### The Poisson's ratio and minimum optical phonon frequency of crystals of space group I-4m2, as calculated

All values in the table come from PBEsol calculations in VASP 6.6.1, and they cover the Poisson's ratio and minimum optical phonon frequency of 10 crystals of space group I-4m2.

| crystal | Poisson's ratio | min. optical phonon at Γ (cm⁻¹) |
|---|---|---|
| TiAl2Ag | 0.296 | 156.24 |
| NbAl2Ru | 0.360 | 140.45 |
| Si4GeSn | 0.233 | 75.88 |
| Zn2CdTe2Se | 0.322 | 39.68 |
| In3As2N | 0.329 | 39.33 |
| In3SbAs2 | 0.301 | 38.81 |
| In2BSb3 | 0.322 | 29.96 |
| Cd5TeSe2S2 | 0.365 | 29.35 |
| MgHg4S5 | 0.376 | 22.44 |
| Hg3Se2S | 0.376 | 19.77 |

Crystals with a higher Poisson's ratio mostly have a lower minimum optical phonon frequency, though not in every case. Against this, NbAl2Ru has a higher Poisson's ratio than In3SbAs2 (0.360 against 0.301), while its minimum optical phonon frequency is higher: 140.45 cm⁻¹ against 38.81 cm⁻¹. A mean Poisson's ratio of 0.372 holds for the 3 crystals that contain sulfur, compared with 0.309 for the others. With 0.296 for TiAl2Ag and 0.301 for In3SbAs2, the Poisson's ratio is close, but the minimum optical phonon frequency comes out at 156.24 cm⁻¹ and 38.81 cm⁻¹ respectively.